Calculated formation energy and lattice parameter a for crystals of space group Fm-3m

The table below lists formation energy and lattice parameter a for 8 crystals of space group Fm-3m. All values were calculated with vdW-DF in SIESTA 5.4.2. One limit applies to the whole list. The calculations do not show whether the crystals can be made, and some are only on paper.

```
crystal    formation energy (eV/atom)  a (Å)
Ba3WO6                          -2.91   9.03
Sr2ZrTiO6                       -3.53   8.18
Ca2ZrTiO6                       -3.41   8.09
Mg2ZrTiO6                       -2.77   8.00
SrMg3                           -0.06   7.74
LaMg3                           -0.13   7.57
CaMg3                           -0.08   7.51
YMg3                            -0.09   7.36
```

Lattice parameter a and formation energy mostly move in opposite directions. Where the lattice parameter a is larger, the formation energy is usually lower. Compare SrMg3 with YMg3. SrMg3 has the larger lattice parameter a of the two, 7.74 Å against 7.36 Å. Its formation energy is still higher, -0.06 eV/atom against -0.09 eV/atom. Moving one element down its group, we get Mg2ZrTiO6 8.00 Å, Ca2ZrTiO6 8.09 Å, Sr2ZrTiO6 8.18 Å. The lattice parameter a is higher at each step.